### Crystals of two elements: net spin moment per atom, Fermi velocity and density of states near the Fermi level

Here you will find 8 crystals of two elements, each with its net spin moment per atom, Fermi velocity and density of states near the Fermi level as calculated in SIESTA at the PBEsol level. The structures used here come from an earlier relaxation with LDA.

| crystal | structure | net moment per atom (μB) | mean Fermi velocity (×10⁵ m/s) | DOS within 0.2 eV of the Fermi level (states/eV per atom) |
|---|---|---|---|---|
| CoAg | WC type | 0.8 | 2.9 | 1.2 |
| MnBi | NiAs type | 1.7 | 5.2 | 0.5 |
| FeRh | Cmmm | 1.7 | 3.6 | 1.2 |
| CoRh | Cmmm | 1.2 | 3.1 | 1.7 |
| MnRh | P4/mmm | 0.6 | 4.9 | 1.0 |
| MnS | rock salt | 1.9 | 6.0 | 0.7 |
| CoPt | R-3m | 1.1 | 4.0 | 1.0 |
| NiPt | R-3m | 0.5 | 3.3 | 1.5 |

The density of states near the Fermi level mostly falls as the Fermi velocity rises. NiPt does not fit this tendency. Its Fermi velocity is higher than that of CoAg (3.3 ×10⁵ m/s against 2.9 ×10⁵ m/s), yet its density of states near the Fermi level is higher (1.5 states/eV per atom against 1.2 states/eV per atom).